# Computed density, effective electron mass and minimum direct gap of crystals that contain germanium

I ran PBE calculations in CP2K 2026.2 for 6 crystals that contain germanium, and the table gives the resulting density, effective electron mass and minimum direct gap. Volumes obtained with PBE tend to be slightly larger than measured ones, so the densities come out slightly low.

| crystal | structure | density (g/cm³) | electron mass (mₑ) | minimum direct gap (eV) |
|---|---|---|---|---|
| GePbTeS | Pmmn | 6.71 | 0.1 | 0.306 |
| YTaGe2O8 | I-4m2 | 6.16 | 0.4 | 3.398 |
| ZrSi2GeO8 | Pm | 4.95 | 0.6 | 1.492 |
| GeO2 | I-42d | 3.50 | 0.5 | 3.773 |
| HfGeO4 | F-43m | 3.43 | 0.8 | 4.574 |
| Si2GeSnO8 | C2 | 3.26 | 0.6 | 3.309 |

On the whole, the effective electron mass runs against the density: where the density is higher, the effective electron mass is usually smaller. Compare ZrSi2GeO8 with GeO2. The density is 4.95 g/cm³ for ZrSi2GeO8 and 3.50 g/cm³ for GeO2, so it is higher for ZrSi2GeO8, yet the effective electron mass of ZrSi2GeO8, 0.6 mₑ, is larger than the 0.5 mₑ of GeO2. Of the crystals listed, GePbTeS has the highest density, at 6.71 g/cm³, while Si2GeSnO8 has the lowest, at 3.26 g/cm³.